Data on band gaps for crystals that contain oxygen

Using GPAW with LDA, we calculated the band gaps of 14 crystals that contain oxygen, and the results are collected in the table. Mean atomic mass is not a calculated result but follows from the chemical formula.

```
crystal	structure	band gap (eV)	mean atomic mass (u)
SiPbO4	Pmn2_1	0.45	50
Ba4ZrHf3O12	Im-3m	3.39	68
HfTiPb2O6	I4/m	2.03	74
ScNbPb2O6	Pmm2	2.25	65
VO	rock salt	0.00	33
AlGaIn2O6	P-6m2	1.92	42
ZrGe2O6	C222	4.12	37
ScAlO3	R3c	4.74	24
Li2MnO2	P-3m1	0.55	20
ZrSiO4	Cmmm	1.47	31
BaO	P4_2/mnm	1.46	77
ZrNbGe2O6	P4/mmm	0.00	43
ReBiO4	Cmcm	0.00	77
BiAsO4	I4_1/a	2.83	58
```

Here, mean atomic mass and band gap show no consistent connection.